# Calculated band gaps of crystals with the rock-salt structure

Table entries give the band gaps for 16 crystals with the rock-salt structure. These values come from HSE06@PBE calculations carried out in GPAW. The structures were not relaxed at the level used here. They were relaxed beforehand with LDA. The column of mean atomic masses is derived from the formula, not from the calculations.

| crystal | band gap (eV) | mean atomic mass (u) |
|---|---|---|
| PbSe | 0.4 | 143.09 |
| PbS | 0.5 | 119.63 |
| AgI | 1.4 | 117.39 |
| BaTe | 2.1 | 132.47 |
| AgCl | 2.3 | 71.66 |
| BaSe | 2.7 | 108.15 |
| SrSe | 3.0 | 83.30 |
| BaS | 3.0 | 84.70 |
| BaO | 3.4 | 76.66 |
| SrO | 5.0 | 51.81 |
| CaO | 5.6 | 28.04 |
| MgO | 6.9 | 20.15 |
| RbF | 8.1 | 52.23 |
| KF | 8.9 | 29.05 |
| NaF | 8.9 | 20.99 |
| LiF | 12.1 | 12.97 |

The band gap ranges from 0.4 eV for PbSe to 12.1 eV for LiF. Where the band gap is larger, the mean atomic mass is mostly lower. The tendency does not hold for BaS and AgCl. Of the two, BaS has the larger band gap, at 3.0 eV compared with 2.3 eV. Its mean atomic mass, however, is higher: 84.70 u compared with 71.66 u. The tendency is broken once more by KF in comparison with MgO. Of the two, KF shows the larger band gap, 8.9 eV as opposed to 6.9 eV. Its mean atomic mass of 29.05 u is higher than that of MgO, which is 20.15 u. Averaged over the 4 crystals that contain fluorine, the band gap is 9.5 eV. The remaining crystals average 3.0 eV.